## Table of defect formation energy, density of states near the Fermi level and maximum shift of a host atom, silicon vacancies

For 18 silicon vacancies, defect formation energy, density of states near the Fermi level and maximum shift of a host atom were calculated with r2SCAN, using the unnamed plane-wave code. The results are tabulated below.

```
crystal	crystal structure	defect	defect formation energy (eV)	DOS within 0.4 eV of the Fermi level (states/eV per atom)	max. shift of a host atom (Å)
SiGe5Sn2	R3m	Si vacancy, cell of 31 atoms	1.76	0.18	1.874
Si5GeSnC	Cm	Si vacancy (site 4 of 5), cell of 31 atoms	0.68	0.15	0.910
CoNiPtSi3	R3m	Si vacancy (next to 1 Co, 3 Ni, 3 Pt and 3 Si), cell of 23 atoms	2.07	0.47	0.086
Si4GeSn3	P2	Si vacancy (site 2 of 3), cell of 31 atoms	1.84	0.18	0.637
CoSi2	fluorite	Si vacancy, cell of 23 atoms	2.07	0.41	0.022
NiSi	P2_13	Si vacancy, cell of 31 atoms	-0.86	0.30	0.105
Co2NiSi6	I4/mmm	Si vacancy (next to 4 Co), cell of 44 atoms	2.51	0.24	0.120
PtSi	Pnma	Si vacancy, cell of 31 atoms	0.55	0.22	0.161
LiRh2Si2	P4/mbm	Si vacancy, cell of 29 atoms	1.06	0.24	0.604
WMoSi4	Cmmm	Si vacancy (next to 3 Mo, 5 Si and 2 W), cell of 47 atoms	2.76	0.24	0.123
CoNi3Si8	Cmmm	Si vacancy (next to 4 Ni), cell of 23 atoms	1.40	0.24	0.049
Si2GeSnC2	P3m1	Si vacancy (next to 4 Ge), cell of 35 atoms	-0.62	0.10	0.394
Si5Ge3SnC3	Cm	Si vacancy (site 1 of 5), cell of 23 atoms	2.35	0.15	0.780
Si4Ge3SnC2	Cm	Si vacancy (site 3 of 4), cell of 29 atoms	3.13	0.19	0.363
Ni2Si3	P6_3/mmc	Si vacancy (6-fold site), cell of 39 atoms	2.42	0.32	0.055
Nb10Si6C	P-31m	Si vacancy, cell of 33 atoms	3.47	0.46	0.098
Co3Ni2Si10	R-3m	Si vacancy (site 1 of 5), cell of 44 atoms	2.43	0.24	0.125
CaSi2	R-3m	Si vacancy, −1.2% biaxial strain in the (0001) plane, cell of 47 atoms	2.70	0.23	0.089
```

At the top of the density of states near the Fermi level range is the Si vacancy in CoNiPtSi3 with 0.47 states/eV per atom. At the bottom is the Si vacancy in Si2GeSnC2 with 0.10 states/eV per atom. Maximum shift of a host atom and density of states near the Fermi level tend to move in opposite directions: where maximum shift of a host atom is larger, density of states near the Fermi level is usually lower. Compare the Si vacancy in Nb10Si6C and the Si vacancy in CoNi3Si8: maximum shift of a host atom is 0.098 Å and 0.049 Å, density of states near the Fermi level is 0.46 states/eV per atom and 0.24 states/eV per atom. So the Si vacancy in Nb10Si6C has the larger maximum shift of a host atom but the higher density of states near the Fermi level. Mean density of states near the Fermi level: 0.16 states/eV per atom for the 6 crystals that contain germanium, 0.30 states/eV per atom for the rest. Neutral defects only. Each energy assumes atoms are exchanged with the pure elements.